Calculated Fermi velocity and density of states near the Fermi level for crystals of two elements

The Fermi velocity and density of states near the Fermi level given below were computed for 7 crystals of two elements at the PBE+D3(BJ) level, with Quantum ESPRESSO used for all runs. Prior to these calculations, the geometries were relaxed using another method, PBE.

```
crystal            mean Fermi velocity (×10⁵ m/s)  DOS within 0.2 eV of the Fermi level (states/eV per atom)
LiCd (WC type)                               9.48                                                        0.4
NaS (zinc blende)                            1.17                                                        3.0
Al2In (I4/mmm)                              12.16                                                        0.4
NaS (CsCl type)                              4.79                                                        0.9
NaS (NiAs type)                              4.09                                                        0.8
MgAl (R-3m)                                 11.79                                                        0.4
Si3C (R3m)                                   6.41                                                        0.2
```

Where a crystal has a higher Fermi velocity than another, its density of states near the Fermi level is in most cases lower. A counterexample is given by Al2In and Si3C. Although Al2In has the higher Fermi velocity (12.16 ×10⁵ m/s against 6.41 ×10⁵ m/s), a higher density of states near the Fermi level is obtained for it (0.4 states/eV per atom against 0.2 states/eV per atom).